### Table of computed densities of states near the Fermi level for crystals of space group P3m1

Below we give the densities of states near the Fermi level for 10 crystals of space group P3m1, as calculated with PBEsol in PySCF 2.15.1. A preceding relaxation with r2SCAN provides the crystal structures used here. The mean atomic mass does not come from the calculations but follows directly from the formula.

```
crystal,mean atomic mass (u),DOS within 0.2 eV of the Fermi level (states/eV per atom)
MoSi2C3,31.36,0.234
NbSiC2,36.25,0.245
GeC,42.32,0.193
TaSi2C3,45.53,0.387
Si3Ge3SnC,54.11,0.063
TaSi3Ge3C,61.89,0.287
Si3Ge3PbC,65.17,0.116
GaInSbP,84.32,0.173
AlPbP,88.39,0.433
InBSb2,92.29,0.247
```

Of all entries, AlPbP shows the highest density of states near the Fermi level, at 0.433 states/eV per atom, while Si3Ge3SnC shows the lowest density of states near the Fermi level, at 0.063 states/eV per atom. In this set, the mean atomic mass does not follow the density of states near the Fermi level in any evident way. With almost equal density of states near the Fermi level, 0.245 states/eV per atom for NbSiC2 and 0.247 states/eV per atom for InBSb2, the two crystals still differ clearly in mean atomic mass: 36.25 u against 92.29 u. The 4 crystals that contain germanium have a mean density of states near the Fermi level of 0.165 states/eV per atom, and the remaining ones a mean density of states near the Fermi level of 0.286 states/eV per atom.